Crystals of three elements: calculated band gaps

The band gaps given here for 6 crystals of three elements were obtained by calculation, with PBE as the method and CP2K as the code. The mean atomic mass is not a calculated result. It follows directly from the chemical formula.

```
crystal  structure  mean atomic mass (u)  band gap (eV)
TaWMo2     Heusler                 139.2          0.000
Sc3BN4        P3m1                  25.2          1.770
NiIrGe2     Pmn2_1                  99.0          0.000
Al6As5P       P3m1                  47.3          1.648
NbAsO4        Pnna                  38.6          2.409
CrReTe6       P4/m                 125.5          0.000
```

For most pairs of crystals in the table, the one whose band gap is larger has the lower mean atomic mass. One exception is NbAsO4 compared with Sc3BN4. Although the band gap of NbAsO4 is larger, at 2.409 eV against 1.770 eV, its mean atomic mass of 38.6 u is higher than the 25.2 u of Sc3BN4.

Calculations with PBE usually give band gaps that are smaller than the measured ones.